## Crystals of two elements: volume per atom and density

We report calculated volume per atom and density for 8 crystals of two elements. Calculations used PBE in the unnamed plane-wave code. Mean atomic mass is determined by the formula and was not computed.

```
crystal           volume per atom (Å³)  mean atomic mass (u)  density (g/cm³)
SnTe3 (P4/mmm)                   32.90                125.38              6.3
YRh (CsCl type)                  20.27                 95.91              7.9
VI (CsCl type)                   24.19                 88.92              6.1
ZnSe (NiAs type)                 19.52                 72.18              6.1
TiSe3 (P-62m)                    24.10                 71.20              4.9
Na3Sb2 (R-3m)                    29.36                 62.50              3.5
HfF5 (P6/mmm)                    13.52                 45.58              5.6
NaC4 (Pmmm)                      10.56                 14.21              2.2
```

The data show a general trend of mean atomic mass rising with density. Compared with SnTe3, YRh has a higher density (7.9 g/cm³ against 6.3 g/cm³), while its mean atomic mass is lower (95.91 u against 125.38 u). Although its atoms are heavier, SnTe3 is less dense than YRh because each atom takes up more room (32.90 Å³ against 20.27 Å³). Density being the mean atomic mass over the volume per atom, the volume difference outweighs the mass difference.